# Films that contain phosphorus: electron affinity, minimum direct gap and surface energy

This covers 19 films that contain phosphorus. For each one the table gives electron affinity, minimum direct gap and surface energy, calculated with PBEsol in VASP 6.6.1.

\begin{tabular}{lrrrrr}
\hline
crystal & crystal structure & film & electron affinity (eV) & minimum direct gap (eV) & surface energy (J/m²) \\
\hline
CaCuP(11-20) & P6\_3/mmc & 8.0 Å & 2.90 & 0.77 & 1.23 \\
Al2B2PN3(010) & Cm & 5.4 Å & 3.09 & 1.84 & 1.15 \\
SrCd2SbP(11-20) & P3m1 & 9.0 Å & 3.56 & 0.51 & 0.57 \\
AlIn2P3(100) & I-4m2 & 4.1 Å & 3.76 & 1.92 & 0.64 \\
Ga2AsP(100) & Pmn2\_1 & 3.9 Å & 3.77 & 1.71 & 0.62 \\
Ga5As2P3(11-20) & R3m & 3.9 Å & 3.78 & 1.87 & 0.62 \\
Ga3AsP2(110) & Cmc2\_1 & 7.6 Å & 3.80 & 1.86 & 0.71 \\
GaIn2As2P(11-20) & P3m1 & 8.3 Å & 3.95 & 1.08 & 0.59 \\
CdSnP2(11-20) & P3m1 & 4.2 Å & 4.04 & 1.70 & 0.43 \\
Ga5As4P(100) & Imm2 & 7.9 Å & 4.06 & 0.96 & 0.72 \\
Al2In3As3P2(11-20) & R3m & 8.3 Å & 4.07 & 1.39 & 0.66 \\
Ga3InSb2AsP(010) & Cm & 10.5 Å & 4.15 & 0.76 & 0.54 \\
Ga5SbP4(100) & I-4m2 & 7.9 Å & 4.17 & 0.72 & 0.74 \\
Al2In3P5(100) & I-4m2 & 8.1 Å & 4.17 & 1.44 & 0.77 \\
In2TlP3(11-20) & P3m1 & 8.4 Å & 4.18 & 0.95 & 0.59 \\
Al2GaInSb2P2(010) & Cm & 6.2 Å & 4.51 & 0.70 & 0.54 \\
SiGeP2(010) & Cm & 3.5 Å & 4.52 & 1.00 & 0.66 \\
B3P2N(100) & Imm2 & 9.0 Å & 4.66 & 1.39 & 1.28 \\
AlGa2As2P(100) & I-4m2 & 5.9 Å & 5.05 & 0.64 & 0.83 \\
\hline
\end{tabular}

The surface energy ranges from 0.43 J/m² for CdSnP2(11-20) to 1.28 J/m² for B3P2N(100). There is no clear trend between minimum direct gap and surface energy in these crystals. The minimum direct gap is almost equal for CaCuP(11-20) (0.77 eV) and Ga3InSb2AsP(010) (0.76 eV). The surface energy is not. It is 1.23 J/m² for CaCuP(11-20) and 0.54 J/m² for Ga3InSb2AsP(010).